## The surface energy, net spin moment per atom and work function of films with (100) faces

Here are the surface energy, net spin moment per atom and work function I calculated for 9 films with (100) faces, using PBE as implemented in VASP.

| crystal | crystal structure | film | surface energy (J/m²) | net moment per atom (μB) | work function (eV) |
|---|---|---|---|---|---|
| TiVO4(100) | P-42_1m | 6.9 Å | 0.57 | 0.166 | 5.45 |
| SrCoNiAs2(100) | I-4m2 | 4.0 Å | 0.74 | 0.150 | 4.50 |
| TiTaO4(100) | I-4m2 | 5.9 Å | 0.75 | 0.045 | 3.49 |
| Sr2NiWO6(100) | I4/m | 8.4 Å | 1.02 | 0.166 | 5.04 |
| FeRh2Sb(100) | I4/mmm | 4.0 Å | 1.46 | 0.909 | 4.51 |
| CoCu(100) | C2/m | 16.4 Å | 1.68 | 0.805 | 4.80 |
| Fe3Ni2(100) | C2/m | 17.4 Å | 2.07 | 1.850 | 4.58 |
| Co2Cu(100) | I4/mmm | 3.8 Å | 2.10 | 1.232 | 4.24 |
| Co2Si(100) | Pnma | 9.8 Å | 2.32 | 0.428 | 4.41 |

The net spin moment per atom follows the surface energy fairly well, in the sense that crystals whose surface energy is higher mostly have a larger net spin moment per atom too. An example that does not follow the pattern is TiTaO4(100), whose surface energy of 0.75 J/m² exceeds the 0.57 J/m² of TiVO4(100), while the net spin moment per atom of TiTaO4(100) (0.045 μB) is smaller than that of TiVO4(100) (0.166 μB). The mean net spin moment per atom is 0.126 μB for the 3 crystals that contain oxygen and 0.896 μB for all the others.